**Crystals that contain aluminium: Drude plasma energy, density, product of resistivity and mean free path and mean nearest-neighbour distance**

This record gives calculated Drude plasma energy, density, product of resistivity and mean free path and mean nearest-neighbour distance for 18 crystals that contain aluminium. The calculations were run in the unnamed code with r2SCAN.

| crystal | structure | Drude plasma energy (eV) | density (g/cm³) | resistivity × mean free path (×10⁻¹⁶ Ω m²) | mean nearest-neighbour distance (Å) |
|---|---|---|---|---|---|
| TiAlCuPt | F-43m | 1.88 | 9.7 | 33.8 | 2.65 |
| Ti2AlCu | P3m1 | 2.91 | 5.0 | 18.3 | 2.67 |
| TiAlWMo | P4mm | 3.08 | 9.4 | 18.7 | 2.72 |
| VAlNi2 | Heusler | 3.55 | 6.8 | 11.2 | 2.49 |
| AlAsPN | Pmm2 | 3.88 | 3.9 | 22.9 | 2.08 |
| AlCuRu2 | I-4m2 | 4.10 | 9.3 | 9.3 | 2.63 |
| Hf2AlN | R-3m | 4.45 | 10.5 | 16.1 | 2.42 |
| Nb2AlC | R-3m | 4.65 | 6.3 | 11.7 | 2.36 |
| Al4Co | I4/m | 4.97 | 4.0 | 14.8 | 2.64 |
| HfAl3 | I4/mmm | 5.02 | 6.3 | 15.2 | 2.77 |
| AlNiRh | P3m1 | 5.51 | 8.2 | 9.0 | 2.47 |
| Al3NiCuRh | Amm2 | 5.70 | 6.5 | 11.2 | 2.45 |
| Al3Cu2 | P-3m1 | 6.19 | 4.8 | 14.0 | 2.46 |
| AlWAsC | P3m1 | 6.34 | 7.7 | 8.5 | 2.13 |
| TaAl | CsCl type | 6.39 | 10.5 | 7.0 | 2.78 |
| AlCu | CsCl type | 7.27 | 5.8 | 10.1 | 2.56 |
| Al4Ag | I4/mmm | 9.12 | 4.4 | 7.7 | 2.82 |
| Al3Ag | Cmmm | 9.68 | 4.8 | 7.1 | 2.83 |

TiAlCuPt came out with the largest product of resistivity and mean free path, 33.8 ×10⁻¹⁶ Ω m². At the other end, TaAl gave 7.0 ×10⁻¹⁶ Ω m². As a rule, where the product of resistivity and mean free path was larger, the Drude plasma energy was lower. The trend did not hold for Al3Cu2 compared with AlCuRu2. Although Al3Cu2 had the larger product of resistivity and mean free path (14.0 ×10⁻¹⁶ Ω m² versus 9.3 ×10⁻¹⁶ Ω m²), its Drude plasma energy (6.19 eV) was higher than that of AlCuRu2 (4.10 eV). Another departure from the tendency was recorded for HfAl3 against VAlNi2. Although HfAl3 had the larger product of resistivity and mean free path of the two (15.2 ×10⁻¹⁶ Ω m² versus 11.2 ×10⁻¹⁶ Ω m²), its Drude plasma energy was higher than that of VAlNi2 (5.02 eV versus 3.55 eV). Of the entries, 3 contain titanium. Their mean product of resistivity and mean free path was 23.6 ×10⁻¹⁶ Ω m², against 11.7 ×10⁻¹⁶ Ω m² for the others. Calculations of this kind did not show whether all of these crystals could be synthesised, and some were known only as hypothetical structures.